Calculated elastic constant C11 and minimum optical phonon frequency for crystals of space group P4/mmm that contain oxygen

Here we look at 15 crystals of space group P4/mmm that contain oxygen. Their elastic constant C11 and minimum optical phonon frequency were calculated with MACE-MPA-0, using MACE, and are given in the table.

| crystal | C11 (GPa) | min. optical phonon at Γ (cm⁻¹) |
|---|---|---|
| BaRuSO2 | 162.0 | −144.1 |
| Ba3Zr2TaO9 | 289.9 | 65.6 |
| Sr2ZrTiO6 | 286.8 | −262.8 |
| CdPdO2 | 301.1 | −166.6 |
| Ca2LiInO4 | 237.4 | −187.2 |
| Ba3Hf2TaO9 | 299.4 | 64.6 |
| CsKNb2O6 | 291.2 | −295.4 |
| MgHfAl2O6 | 348.2 | −199.7 |
| La2Ti2TeO5 | 213.8 | −134.3 |
| Ca2CuSbO4 | 245.5 | −150.1 |
| Ba2TaRuO6 | 269.3 | 87.1 |
| Hf3NbO8 | 404.5 | −185.5 |
| KScNb2O6 | 327.9 | −273.0 |
| BaPbO2 | 118.3 | −260.6 |
| GaCuO2 | 151.1 | −213.3 |

- The elastic constant C11 ranges from 118.3 GPa for BaPbO2 up to 404.5 GPa for Hf3NbO8.
- Knowing the elastic constant C11 of a crystal in this table does not tell us much about its minimum optical phonon frequency.
- If we only looked at the elastic constant C11, CdPdO2 and Ba3Hf2TaO9 would seem alike (301.1 GPa and 299.4 GPa), but the minimum optical phonon frequency separates them clearly (−166.6 cm⁻¹ against 64.6 cm⁻¹).

Negative entries in this phonon table are imaginary frequencies written with a minus sign. They show that the structure isn't stable as it is.